Calculated minimum direct gap and mean nearest-neighbour distance of films with (010) faces

The following table contains the minimum direct gap and mean nearest-neighbour distance of 6 films with (010) faces. These values were obtained by calculation with PBEsol, run in Quantum ESPRESSO.

| crystal | crystal structure | film | minimum direct gap (eV) | mean nearest-neighbour distance (Å) |
|---|---|---|---|---|
| In3SbP2(010) | Imm2 | 19.3 Å | 0.313 | 2.5827 |
| Al3GaIn2As3P3(010) | Cm | 12.1 Å | 1.403 | 2.4013 |
| AlGa2In2P5(010) | Imm2 | 6.0 Å | 0.652 | 2.3977 |
| ScGaN2(010) | Pmc2_1 | 5.9 Å | 1.722 | 1.9751 |
| TiGeO4(010) | Cmmm | 12.9 Å | 1.366 | 1.8639 |
| CaC2(010) | C2/c | 4.1 Å | 3.380 | 1.6483 |

On the whole, where the mean nearest-neighbour distance was larger, the minimum direct gap was smaller. Compared with AlGa2In2P5(010), Al3GaIn2As3P3(010) had a larger mean nearest-neighbour distance, 2.4013 Å against 2.3977 Å, and yet a larger minimum direct gap, 1.403 eV against 0.652 eV, contrary to the tendency.